## Listing of maximum shift of a host atom, outward shift of the neighbours and defect formation energy for selenium vacancies

All values below come from PET-MAD-S 1.6 calculations in UPET 0.3.1 and give the maximum shift of a host atom, outward shift of the neighbours and defect formation energy of 7 selenium vacancies.

| crystal | crystal structure | defect | max. shift of a host atom (Å) | mean outward shift of neighbours (Å) | defect formation energy (eV) |
|---|---|---|---|---|---|
| SrHfSe6 | – | Se vacancy (4-fold site), sheet, cell of 31 atoms | 0.072 | 0.059 | 0.689 |
| SnPbSe2 | R-3m | Se vacancy, cell of 27 atoms | 0.332 | -0.073 | 2.289 |
| TiSeS | – | Se vacancy, sheet, cell of 35 atoms | 0.368 | 0.361 | 1.094 |
| HfTeSe | – | Se vacancy, sheet, cell of 35 atoms | 0.426 | 0.420 | 3.378 |
| BiSbSe3 | – | Se vacancy (next to 3 Bi and 3 Sb), sheet, cell of 34 atoms | 0.481 | -0.104 | 1.976 |
| Mg2Zn2SeS3 | P3m1 | Se vacancy, cell of 31 atoms | 0.720 | -0.291 | 4.041 |
| Mg5ZnCdSe7 | Imm2 | Se vacancy (site 2 of 7), cell of 27 atoms | 1.052 | -0.249 | 3.495 |

Of all entries, the Se vacancy in SrHfSe6 shows the lowest defect formation energy, 0.689 eV, and the Se vacancy in Mg2Zn2SeS3 the highest defect formation energy, 4.041 eV. Across the table, maximum shifts of a host atom and defect formation energies mostly rise together. Not every pair follows the rule. The maximum shift of a host atom of the Se vacancy in TiSeS is larger than that of the Se vacancy in SnPbSe2, 0.368 Å against 0.332 Å, yet its defect formation energy, 1.094 eV, is lower than that of the Se vacancy in SnPbSe2, 2.289 eV. These are neutral defects. Their energies count atoms as exchanged with the pure elements.